Point defects in crystals that contain oxygen: change in volume per atom and maximum gap near the Fermi level

Calculated values of change in volume per atom and maximum gap near the Fermi level for 10 point defects in crystals that contain oxygen follow. All runs used HSE06 in VASP 6.6.1.

```
crystal     crystal structure                      defect  change in volume (%)  max. gap near the Fermi level (eV)
GeO2                   P3_121                    16.7% Se                  20.5                                3.24
SiO2                   rutile                       25% H                  12.8                                3.36
Ba3Nb2O8                 R-3m                     12.5% S                  11.0                                5.08
Ba5Ta4O15               P-3m1  As-doped, cell of 24 atoms                  10.2                                1.21
SnO2                 P4_2/mnm  Ge-doped, cell of 24 atoms                   6.8                                1.74
Ba3SrTa2O9             P6_3/m  Se-doped, cell of 30 atoms                   3.1                                3.44
ZrO2                 P4_2/nmc  Pb-doped, cell of 24 atoms                   1.9                                4.34
TiO2                 I4_1/amd                      25% Pd                   0.8                                2.72
WO3                    P4/ncc  Te-doped, cell of 32 atoms                  -2.1                                2.11
HfO2                 P4_2/nmc                       25% W                  -2.7                                2.93
```

The maximum gap near the Fermi level is largest for Ba3Nb2O8 with 12.5% S (5.08 eV) and smallest for As-doped Ba5Ta4O15 (1.21 eV). There is no evident relation between change in volume per atom and maximum gap near the Fermi level in these data.